The table below lists the minimum optical phonon frequency, phonon-limited hole mobility at 300 K and c-axis phonon-limited electron mobility at 300 K of 7 crystals of space group P3m1, calculated with PBEsol in Quantum ESPRESSO. For the mobility, the bands were fitted to HSE06 in VASP, and the electron–phonon couplings come from a GGA in Quantum ESPRESSO.

| crystal | min. optical phonon at Γ (cm⁻¹) | hole mobility at 300 K (cm²/(V s)) | c-axis phonon-limited electron mobility at 300 K (cm²/(V s)) |
|---|---|---|---|
| CaGaSiH | 160.98 | 414.3 | 165.9 |
| Al2InN3 | 105.99 | 26.3 | 927.6 |
| B3SbAs2 | 98.23 | 2770.4 | 816.7 |
| AlBAs2 | 77.74 | 552.9 | 608.8 |
| GaBSbP | 73.74 | 1829.5 | 153.7 |
| AlInAsP | 57.98 | 187.6 | 698.4 |
| MgCdSe2 | 42.00 | 32.7 | 363.1 |

Of the crystals in the table, CaGaSiH has the highest minimum optical phonon frequency, at 160.98 cm⁻¹, and MgCdSe2 has the lowest, at 42.00 cm⁻¹. Across these crystals, knowing the c-axis phonon-limited electron mobility at 300 K says little about the minimum optical phonon frequency.